## Calculated refractive index, density and effective electron mass: crystals that contain mercury

Each row holds one of 6 crystals that contain mercury. The columns give refractive index, density and effective electron mass. The values come from calculations with PBE+D3(BJ) in Quantum ESPRESSO 7.5.

| crystal | structure | long-wavelength refractive index | density (g/cm³) | electron mass (mₑ) |
|---|---|---|---|---|
| CdHgI2Br2 | Pmm2 | 2.23 | 5.486 | 0.2 |
| CdHgCl4 | C2/m | 1.96 | 4.902 | 0.4 |
| Cs2HgSe | Heusler | 2.51 | 5.790 | 0.3 |
| HgH4C4N2Cl2 | C2/m | 1.89 | 3.403 | 2.0 |
| CdHgBr4 | P-4m2 | 2.08 | 5.282 | 0.3 |
| HgO | Pnma | 2.39 | 10.456 | 1.2 |

Of the crystals in the table, Cs2HgSe has the highest refractive index, at 2.51. The lowest refractive index belongs to HgH4C4N2Cl2, at 1.89. The density and the refractive index tend to rise together in this table. Compare HgO with Cs2HgSe. The density of HgO is higher: 10.456 g/cm³ against 5.790 g/cm³. The refractive index of HgO is lower: 2.39 against 2.51.